The table below lists the volume per atom and net spin moment per atom of 16 crystals of four elements, all calculated with rVV10 in the unnamed code.

```
crystal     structure  volume per atom (Å³)  net moment per atom (μB)
NiCuH4O4          P-1                 8.123                     0.300
FeNiH4O4         P2/m                 8.203                     0.600
KCa2OsO6        Fm-3m                15.082                     0.045
CoHgPb2O4      P4/mmm                17.094                     0.200
ReWSeS3          P3m1                19.146                     0.045
Ti2MnSe2S4       P3m1                20.087                     0.328
ReMoSe3S         P3m1                20.262                     0.000
Fe2P2Se3S3         Cm                21.171                     0.739
V3WTe4S4         P3m1                21.855                     0.232
VSnAs2Cl2        P2/m                22.795                     0.146
V2Te2SeS           Cm                22.832                     0.279
ZrVTe2S2        P-6m2                22.979                     0.100
V3WTe4Se4        P3m1                23.797                     0.228
VCrP2Se8           C2                24.155                     0.402
MnZnBr2Cl2       C2/m                24.547                     0.833
ZrHf2VSe8       P-3m1                24.618                     0.091
```

Comparing the net spin moment per atom with the volume per atom does not show a clear pattern for these crystals. Of all the crystals in the table, MnZnBr2Cl2 has the largest net spin moment per atom (0.833 μB) and ReMoSe3S the smallest (0.000 μB).